We begin with a table of 11 crystals of three elements, giving the Young's modulus and elastic constant C11 of each as calculated with PET-OMat-S in the program UPET 0.3.1.

```json
[
  {"crystal": "ZrSiS", "structure": "P4/nmm", "Young's modulus (GPa)": 222.8, "C11 (GPa)": 263.94},
  {"crystal": "Al8Pt3Ru5", "structure": "Pm-3m", "Young's modulus (GPa)": 290.5, "C11 (GPa)": 358.28},
  {"crystal": "Ga2CdS4", "structure": "spinel", "Young's modulus (GPa)": 68.8, "C11 (GPa)": 81.73},
  {"crystal": "Co2NiRh", "structure": "P3m1", "Young's modulus (GPa)": 252.3, "C11 (GPa)": 341.56},
  {"crystal": "Si5Ge2Sn5", "structure": "P3m1", "Young's modulus (GPa)": 55.5, "C11 (GPa)": 76.35},
  {"crystal": "CoNi4Si10", "structure": "I4/mmm", "Young's modulus (GPa)": 120.9, "C11 (GPa)": 211.16},
  {"crystal": "Nb4C3N", "structure": "Pm-3m", "Young's modulus (GPa)": 382.2, "C11 (GPa)": 591.47},
  {"crystal": "MgHg5S6", "structure": "P3m1", "Young's modulus (GPa)": 44.3, "C11 (GPa)": 71.54},
  {"crystal": "Li5MgP", "structure": "P4/mmm", "Young's modulus (GPa)": 30.5, "C11 (GPa)": 54.91},
  {"crystal": "ZrAlC2", "structure": "P4/mmm", "Young's modulus (GPa)": 271.0, "C11 (GPa)": 374.60},
  {"crystal": "CrGaCo2", "structure": "Heusler", "Young's modulus (GPa)": 214.9, "C11 (GPa)": 255.81}
]
```

Looking down the Young's modulus column, the values run from 30.5 GPa for Li5MgP up to 382.2 GPa for Nb4C3N. As a general tendency, where the elastic constant C11 is higher, the Young's modulus is higher too. This does not hold for every pair. Although the elastic constant C11 of ZrAlC2 (374.60 GPa) is higher than that of Al8Pt3Ru5 (358.28 GPa), the Young's modulus of ZrAlC2 is lower: 271.0 GPa against 290.5 GPa.